Results for crystals of space group P4/nmm that contain chlorine, lattice parameter c and minimum optical phonon frequency

All 6 crystals of space group P4/nmm that contain chlorine in the table were run through UPET with PET-OMat-S to obtain their lattice parameter c and minimum optical phonon frequency.

| crystal | c (Å) | min. optical phonon at Γ (cm⁻¹) |
|---|---|---|
| LaTeCl | 8.3392 | 57 |
| SnClF | 7.4909 | -72 |
| BaClF | 7.3662 | 77 |
| SrClF | 7.0494 | 99 |
| CaClF | 6.9061 | 124 |
| CrBrCl | 6.4875 | -157 |

Plotted against each other, minimum optical phonon frequency and lattice parameter c scatter without a clear trend in this set. Of all entries, LaTeCl comes out with the largest lattice parameter c (8.3392 Å) and CrBrCl with the smallest lattice parameter c (6.4875 Å). As the varied element moves down its group (CaClF 6.9061 Å, SrClF 7.0494 Å, BaClF 7.3662 Å), the lattice parameter c grows at each step.

Imaginary frequencies are written as negative numbers in the phonon table. Any one of them shows that the structure is unstable in this form.